# Calculated distance to the site's neighbours, maximum gap near the Fermi level and change in volume per atom for point defects in crystals that contain gallium

The table below lists the distance to the site's neighbours, maximum gap near the Fermi level and change in volume per atom of 15 point defects in crystals that contain gallium, calculated with PBEsol in VASP.

```
crystal,crystal structure,defect,mean distance to neighbours (Å),max. gap near the Fermi level (eV),change in volume (%)
Al2GaN3,P3m1,"As-doped, cell of 24 atoms",2.23,0.5,7.42
GaAl3N4,Pm-3m,"Sn-doped, cell of 32 atoms",2.14,1.4,4.11
Ga3InN4,P3m1,8.33% Sn,2.09,0.3,2.76
GaN,wurtzite,"Na-doped, cell of 36 atoms",2.23,1.6,1.97
Sc2AlGa3N6,P3m1,16.7% Ca,2.30,1.4,1.69
NaGaSi2O6,C2/c,"Ge-doped, cell of 40 atoms",2.08,3.1,1.66
AlGaO3,C2/m,25% Ti,2.04,3.4,1.52
Al3Ga2InAs6,Cm,"Cd-doped, cell of 24 atoms",2.60,0.6,1.37
Al2Ga4As3P3,P3m1,"Si-doped, cell of 36 atoms",2.40,0.9,0.42
Ga5InP6,P3m1,"Ge-doped, cell of 36 atoms",2.40,0.6,0.41
Ga3As2P,Cm,"S-doped, cell of 24 atoms",2.47,0.4,0.29
ScAl2GaN4,Pm,"Hf-doped, +3% biaxial strain in the (010) plane, cell of 32 atoms",2.06,2.6,0.20
GaInO3,R-3,12.5% Si,1.84,1.6,-0.20
Al3Ga2SbAs4,R3m,"Si-doped, cell of 30 atoms",2.51,0.4,-0.22
Al6GaN7,R3m,4.17% Si,1.80,2.5,-0.43
```

The change in volume per atom ranges from -0.43 % for Al6GaN7 with 4.17% Si up to 7.42 % for As-doped Al2GaN3. Knowing the maximum gap near the Fermi level of a crystal in this table tells you little about its change in volume per atom. The 7 crystals that contain nitrogen have a mean change in volume per atom of 2.53 %, the others one of 0.66 %.